### Density of states near the Fermi level, outward shift of the neighbours and defect formation energy for chromium vacancies

This table holds 9 chromium vacancies. Its columns give the density of states near the Fermi level, outward shift of the neighbours and defect formation energy. All values came from PBEsol calculations in the unnamed code.

| crystal | crystal structure | defect | DOS within 0.4 eV of the Fermi level (states/eV per atom) | mean outward shift of neighbours (Å) | defect formation energy (eV) |
|---|---|---|---|---|---|
| Cr5P4I4 | P3m1 | Cr vacancy (site 1 of 3), cell of 25 atoms | 0.39 | 0.629 | 0.519 |
| CrAg2O2 | P-3m1 | Cr vacancy, cell of 34 atoms | 0.36 | 0.232 | 3.405 |
| CrMo3N4 | P-6m2 | Cr vacancy, cell of 31 atoms | 0.45 | 0.049 | 1.870 |
| TiCrC2 | R-3m | Cr vacancy, cell of 27 atoms | 0.49 | 0.017 | 4.984 |
| HfCr2 | P6_3/mmc | Cr vacancy (site 1 of 2), cell of 35 atoms | 0.99 | -0.025 | 3.390 |
| CrAlMoC | P6_3mc | Cr vacancy, cell of 31 atoms | 0.65 | -0.044 | 1.589 |
| CrAl | P4/nmm | Cr vacancy, cell of 31 atoms | 0.59 | -0.057 | 2.073 |
| Cr2GaC | P6_3/mmc | Cr vacancy, cell of 31 atoms | 0.77 | -0.076 | 1.654 |
| TaCr2 | P6_3/mmc | Cr vacancy (site 1 of 2), cell of 35 atoms | 0.97 | -0.077 | 2.914 |

Density of states near the Fermi level and outward shift of the neighbours tended to move in opposite directions. A higher density of states near the Fermi level usually came with a smaller outward shift of the neighbours. The tendency failed for the Cr vacancy in HfCr2 and the Cr vacancy in CrAl. The Cr vacancy in HfCr2 had a higher density of states near the Fermi level (0.99 states/eV per atom against 0.59 states/eV per atom). But its outward shift of the neighbours of -0.025 Å was larger than the -0.057 Å of the Cr vacancy in CrAl. We treated neutral defects only. The energies refer to exchange of atoms with the pure elements.